Calculations with r2SCAN in the unnamed code provide the density of states near the Fermi level, formation energy and minimum optical phonon frequency of 12 crystals that contain thorium, which are set out in the table below.

| crystal | structure | DOS within 0.2 eV of the Fermi level (states/eV per atom) | formation energy (eV/atom) | min. optical phonon at Γ (cm⁻¹) |
|---|---|---|---|---|
| ThCo2 | cubic Laves | 1.2 | 0.001 | 104.27 |
| Th2Cu | I4/mcm | 1.1 | −0.092 | 27.55 |
| Th3Al2 | P4/mbm | 1.1 | −0.264 | 46.51 |
| ThRu2 | cubic Laves | 1.2 | −0.307 | 19.15 |
| ThNi2 | P6/mmm | 1.1 | −0.370 | 92.67 |
| ThSn3 | Cu3Au type | 0.7 | −0.423 | 71.70 |
| ThAl2 | P6/mmm | 0.2 | −0.508 | 147.05 |
| ThFe2Si2 | I4/mmm | 0.6 | −0.515 | 129.92 |
| ThRh3 | Cu3Au type | 0.8 | −0.739 | 108.17 |
| ThAl2Au2 | P4/nmm | 0.4 | −0.778 | 60.23 |
| ThRh2Si2 | I4/mmm | 0.5 | −1.146 | 114.01 |
| Th2BiN2 | I4/mmm | 0.2 | −1.726 | 51.58 |

The highest formation energy in the table is found for ThCo2, namely 0.001 eV/atom, and the lowest for Th2BiN2, namely −1.726 eV/atom. There is a general tendency for the density of states near the Fermi level to increase along with the formation energy: a higher formation energy usually goes together with a higher density of states near the Fermi level. ThAl2 runs against this tendency: its formation energy of −0.508 eV/atom is higher than that of ThRh2Si2 (−1.146 eV/atom), yet its density of states near the Fermi level, 0.2 states/eV per atom, is lower than the 0.5 states/eV per atom found for ThRh2Si2.